The table lists the minimum direct gap and electron affinity of 10 sheets that contain germanium, calculated at the rev-vdW-DF2 level with Quantum ESPRESSO.

| crystal | form | minimum direct gap (eV) | electron affinity (eV) |
|---|---|---|---|
| La2GeI2 | 3 layers | 0.366 | 4.635 |
| La2GeBr2 | 3 layers | 0.423 | 4.494 |
| Ge2Bi3SbTe8 | single layer | 1.035 | 4.379 |
| GeH | 3 layers | 0.871 | 4.215 |
| GeP | single layer | 1.707 | 4.196 |
| GeI2 | 4 layers | 2.062 | 4.014 |
| GeSe | 5 layers | 0.876 | 3.948 |
| GeS | 5 layers | 1.249 | 3.871 |
| Ge4SeS3 | single layer | 1.250 | 3.620 |
| GeSn3O4 | single layer | 2.799 | 2.844 |

Among the crystals considered, GeSn3O4 has the largest minimum direct gap (2.799 eV), while La2GeI2 has the smallest (0.366 eV). The data indicate an inverse tendency: where the minimum direct gap is larger, the electron affinity is mostly smaller. This tendency is not without exceptions. Although GeP has the larger minimum direct gap (1.707 eV against 0.876 eV for GeSe), its electron affinity of 4.196 eV is larger than that of GeSe, 3.948 eV. Another deviation is found for GeI2 relative to GeS. Despite a larger minimum direct gap (2.062 eV versus 1.249 eV), GeI2 has an electron affinity of 4.014 eV, which is larger than the 3.871 eV obtained for GeS.